Comparison of maximum atomic spin moment and change in volume per atom across point defects in crystals that contain iron

The values of maximum atomic spin moment and change in volume per atom shown here for 8 point defects in crystals that contain iron come from PBEsol calculations carried out in Quantum ESPRESSO 7.5.

```
crystal,crystal structure,defect,max. spin moment of an atom (μB),change in volume (%)
MnFe2,CdI2 type,11.1% Al,1.42,1.67
Fe3Pt,Cu3Au type,"Pb-doped, cell of 32 atoms",2.59,1.09
MnFe,CsCl type,25% Ni,1.99,0.83
Fe2NiPt,P4/mmm,12.5% Co,2.78,0.04
Fe5Co4Ni,P4/mmm,20% Cu,2.73,-0.40
SrFeCO2,P4/mmm,16.7% N,1.96,-0.62
FeNiPdPt,Pmmm,25% Co,3.11,-2.27
Fe3PO7,R3m,14.3% F,3.55,-4.39
```

In this set, Fe3PO7 with 14.3% F has the smallest change in volume per atom, at -4.39 %, and MnFe2 with 11.1% Al the largest change in volume per atom, at 1.67 %. There is a general tendency here: where the change in volume per atom is larger, the maximum atomic spin moment is usually smaller. This does not hold for Pb-doped Fe3Pt and SrFeCO2 with 16.7% N. The change in volume per atom of Pb-doped Fe3Pt is larger (1.09 % against -0.62 %), but its maximum atomic spin moment of 2.59 μB is larger than the 1.96 μB of SrFeCO2 with 16.7% N.